### The density and elastic constant C11 of crystals with the fluorite structure

Calculations with r2SCAN+rVV10, performed in VASP, provide the density and elastic constant C11 of 7 crystals with the fluorite structure, which are shown in the table.

```
crystal  density (g/cm³)  C11 (GPa)
CeO2               7.172      367.3
ZrS2               4.248      241.8
NiSi2              4.919      208.7
CdF2               6.407      194.4
ZrSe2              5.848      181.1
SrF2               4.336      130.6
PbF2               7.957      116.3
```

The values of density span the interval between ZrS2, at 4.248 g/cm³, and PbF2, at 7.957 g/cm³. For the crystals listed, the density and the elastic constant C11 appear to vary independently of each other.